Using G0W0@PBE in ABINIT, the minimum direct gaps were calculated for 15 crystals with the wurtzite structure, and these values make up the table below. The crystal structures used here had already been relaxed with PBE before these calculations were carried out. Unlike the other columns, the mean atomic mass was not calculated but taken from the formula of each crystal.

```
crystal  mean atomic mass (u)  minimum direct gap (eV)
InP                      72.9                      1.1
SnC                      65.4                      1.3
CuCl                     49.5                      1.3
CdTe                    120.0                      1.3
AlSb                     74.4                      1.4
AlAs                     51.0                      2.3
AlP                      29.0                      3.2
MgTe                     76.0                      3.5
SiC                      20.0                      4.9
AlN                      20.5                      5.5
LiI                      66.9                      6.2
LiBr                     43.4                      7.3
LiCl                     21.2                      8.8
BeO                      12.5                     10.1
BN                       12.4                     10.1
```

In most cases, the crystals with a higher mean atomic mass are the ones whose minimum direct gap is smaller, so the two properties tend to change in opposite directions. Not all crystals fit this pattern, as the case of MgTe and CuCl shows: the mean atomic mass of MgTe is higher (76.0 u against 49.5 u), while its minimum direct gap is larger (3.5 eV against 1.3 eV). The mean minimum direct gap of the other crystals is 3.8 eV, while the 3 that contain lithium reach a mean of 7.4 eV. When only one element is changed down a group, as in AlN 5.5 eV, AlP 3.2 eV, AlAs 2.3 eV, AlSb 1.4 eV, the minimum direct gap goes down at every step.